**Calculated outward shift of the neighbours, defect formation energy and maximum shift of a host atom of point defects in crystals that contain carbon**

Outward shift of the neighbours, defect formation energy and maximum shift of a host atom, calculated with PET-OMat-S in UPET, for 9 point defects in crystals that contain carbon. Values are below.

| crystal | crystal structure | defect | mean outward shift of neighbours (Å) | defect formation energy (eV) | max. shift of a host atom (Å) |
|---|---|---|---|---|---|
| Hf3TiC4 | C2/m | Hf vacancy (site 2 of 2), cell of 31 atoms | 0.1 | 8.78 | 0.15 |
| Nb3CN2 | P-6m2 | Nb vacancy (next to 3 C and 3 N), cell of 23 atoms | 0.1 | 5.04 | 0.14 |
| ZrHf4C5 | C2/m | C vacancy (next to 6 Hf), cell of 29 atoms | 0.1 | 1.15 | 0.11 |
| ZrTa3C4 | Pm-3m | Ta vacancy, cell of 31 atoms | 0.1 | 4.46 | 0.07 |
| HfWC | P3m1 | C vacancy, cell of 26 atoms | 0.0 | 2.54 | 0.08 |
| TaNb3C4 | P-6m2 | Ta-on-Nb antisite (site 2 of 2), cell of 32 atoms | 0.0 | -0.15 | 0.03 |
| Si5C3 | P-43m | C-on-Si antisite (next to 4 Si), cell of 32 atoms | -0.3 | -2.85 | 0.26 |
| Si2GeC | P3m1 | C-on-Ge antisite (site 1 of 2), cell of 32 atoms | -0.3 | -1.03 | 0.63 |
| Si7Sn2C | Cm | Sn vacancy (site 2 of 2), cell of 29 atoms | -0.7 | 1.20 | 1.32 |

For defect formation energy, the Hf vacancy in Hf3TiC4 is at the top with 8.78 eV and the C-on-Si antisite in Si5C3 at the bottom with -2.85 eV. Outward shift of the neighbours and defect formation energy tend to rise together here. There are exceptions. The C vacancy in ZrHf4C5 and the C vacancy in HfWC go against this. Outward shift of the neighbours: 0.1 Å for the C vacancy in ZrHf4C5, 0.0 Å for the C vacancy in HfWC. Defect formation energy: 1.15 eV for the C vacancy in ZrHf4C5, 2.54 eV for the C vacancy in HfWC. So the C vacancy in ZrHf4C5 has the larger outward shift of the neighbours but the lower defect formation energy. Mean defect formation energy for the 3 crystals that contain silicon: -0.89 eV. For the rest: 3.64 eV. The defect energies use the pure elements as the source and sink of atoms. All defects are neutral.